The numbers below are calculated, not measured: volume per atom, density and band gap for 12 crystals that contain silicon, obtained with PBEsol+U in VASP 6.6.1. Only the mean atomic mass is not a result of the calculations, since it is just the formula weight divided by the number of atoms.

```
crystal	structure	volume per atom (Å³)	mean atomic mass (u)	density (g/cm³)	band gap (eV)
YTiSi	P4/nmm	19.955	55.0	4.57	0.000
MgZnSi2Sb2As2	C2	25.281	67.4	4.43	0.388
Cu2SiO4	I-42m	11.336	31.3	4.59	1.082
MgZnSiGeP4	I-4	20.220	39.3	3.23	1.232
ZnCu2SiSe2S2	C2	18.921	55.3	4.86	1.237
Mg2SiGeP4	I-4	21.304	34.2	2.66	1.288
HfSi2SnO8	Immm	10.041	40.1	6.63	2.503
Zn2SiSnO6	R3	9.711	37.4	6.39	2.878
SnSiO4	F-43m	22.388	35.1	2.61	2.965
ZnSiO3	Imm2	8.484	28.3	5.54	3.278
TiSiO4	F-43m	21.192	23.3	1.83	4.205
SiCO4	F-43m	13.374	17.3	2.15	5.848
```

Looking down the columns, crystals with a higher density usually show a smaller volume per atom. For MgZnSi2Sb2As2 and SiCO4, the density is 4.43 g/cm³ and 2.15 g/cm³, and the volume per atom is 25.281 Å³ and 13.374 Å³. Here the crystal with the higher density has the larger volume per atom, against the tendency. Why is MgZnSi2Sb2As2 denser than SiCO4 when its volume per atom is larger? Its atoms are heavier, 67.4 u on average against 17.3 u, and that more than makes up for the extra volume. A further case is HfSi2SnO8 against ZnSiO3. With 6.63 g/cm³ against 5.54 g/cm³, HfSi2SnO8 has the higher density, but its volume per atom is larger: 10.041 Å³ against 8.484 Å³. The atoms of HfSi2SnO8 take up more room than those of ZnSiO3, yet HfSi2SnO8 is the denser of the two. The reason is that its atoms are heavier on average: 40.1 u against 28.3 u. Splitting the table helps here: 3 crystals contain tin, with a mean density of 5.21 g/cm³, while the others average 3.76 g/cm³.